Calculated change in volume per atom, maximum atomic spin moment and density of states near the Fermi level of point defects in crystals that contain platinum

All values below come from PBEsol calculations in the unnamed plane-wave code and give the change in volume per atom, maximum atomic spin moment and density of states near the Fermi level of 12 point defects in crystals that contain platinum.

```
crystal      crystal structure                      defect  change in volume (%)  max. spin moment of an atom (μB)  DOS within 0.4 eV of the Fermi level (states/eV per atom)
PtRh                      R-3m                      25% Ni                -3.474                              0.93                                                        1.5
CoCuPt2                   Pmmm                    6.25% Pd                -0.121                              2.01                                                        1.0
CoPtO2                    R-3m  Re-doped, cell of 28 atoms                 0.050                              0.74                                                        0.4
Fe4CoNiPt2                  Cm                    12.5% Ag                 0.188                              2.77                                                        0.9
Ni3Pt2Ru                  C2/m                    8.33% Cu                 0.221                              0.48                                                        1.5
Fe2Co3Ni2Pt               Pmmm                      25% Mn                 0.374                              3.03                                                        1.0
Ni4PdPt2                   R3m                    6.25% Al                 0.518                              0.80                                                        1.4
Fe9CoPt2                  P2/m                    11.1% Mn                 0.531                              2.98                                                        0.8
Fe4CoNi2Pt              P4/mmm  Ga-doped, cell of 32 atoms                 0.850                              2.58                                                        0.9
Ni3Pt4                      Cm                    16.7% Ag                 3.060                              0.75                                                        1.4
Ni3Pt                     R-3m                    16.7% Pd                 4.171                              0.80                                                        1.4
Ni6Pt                     R-3m                    16.7% Pd                 5.442                              0.76                                                        1.5
```

In this set, densities of states near the Fermi level do not follow changes in volume per atom in any clear way. The change in volume per atom ranges from -3.474 % for PtRh with 25% Ni to 5.442 % for Ni6Pt with 16.7% Pd. Averaged over the 8 crystals that contain nickel, the change in volume per atom is 1.853 %. The others average -0.754 %.